Here we turn to 10 crystals that contain scandium. Their density, mean nearest-neighbour distance and band gap, as listed in the table, come from calculations with rSCAN performed in VASP 6.6.1. Unlike the other columns, the mean atomic mass requires no calculation, since it is fixed by the formula.

```
crystal	structure	density (g/cm³)	mean atomic mass (u)	mean nearest-neighbour distance (Å)	band gap (eV)
Sc2InBN4	I-4m2	5.1	34	1.8601	1.038
Sr2ScNbO6	Pmm2	5.1	41	2.1034	1.739
Ba2ScNbO6	Pmm2	6.0	51	2.1468	1.554
ScAlN2	P4/mmm	4.1	25	2.1523	1.109
ScRe2SiC	Cmcm	10.2	91	2.1704	0.000
ScAlIn2N4	Cmmm	6.6	45	2.1848	1.561
Sc3GaN4	Pmmm	4.9	33	2.1969	0.888
Sc3HfN4	Pm-3m	6.8	46	2.2471	0.000
Sc3PbB	Pm-3m	5.7	71	2.5323	0.000
ScGa3	Cu3Au type	6.3	64	2.8779	0.000
```

A larger mean nearest-neighbour distance generally goes along with a smaller band gap in this table. The tendency is not without exceptions. Thus ScAlIn2N4 has a larger mean nearest-neighbour distance than Sc2InBN4 (2.1848 Å against 1.8601 Å), yet its band gap is larger: 1.561 eV compared with 1.038 eV. The crystals ScRe2SiC and Sc3GaN4 have nearly the same mean nearest-neighbour distance (2.1704 Å and 2.1969 Å), yet they differ clearly in band gap, with 0.000 eV and 0.888 eV. These results do not settle whether every crystal in the list can be made, and some of them have been described only on paper.